# Calculated effective hole mass, band gap and effective electron mass for crystals that contain yttrium

Each row of the table is one of 10 crystals that contain yttrium, and the columns give the effective hole mass, band gap and effective electron mass. All values come from calculations with LDA, run in CP2K 2026.2. The geometries were not relaxed with the method used for the values here, but with PBEsol.

```
crystal    structure  hole mass (mₑ)  band gap (eV)  electron mass (mₑ)
YSc2Al2N5       C2/m            0.42           0.52                0.30
YSc2InN4       I-4m2            0.33           0.63                0.27
Y3InN4        I4/mmm            0.32           0.75                0.26
YSc2Al3N6         Cm            0.51           0.83                0.33
Y3AlGaN5          Cm            0.51           0.85                0.32
YSc2Ga3N6         Cm            0.72           1.37                0.51
YAl2Ga3N6       P3m1            0.84           2.16                0.25
LaYSc2O6      P4/mmm            0.70           2.44                0.48
LaYSc2O6          Cm            1.77           3.19                1.36
LaY3O6            Cm            0.99           3.94                0.93
```

As a general tendency, the effective hole mass is larger where the band gap is larger. Not every pair follows the trend. Y3InN4, whose band gap is larger than that of YSc2Al2N5 (0.75 eV versus 0.52 eV), has an effective hole mass of 0.32 mₑ, which is smaller than the 0.42 mₑ found for YSc2Al2N5. The largest band gap in the table belongs to LaY3O6, at 3.94 eV. The smallest belongs to YSc2Al2N5, at 0.52 eV.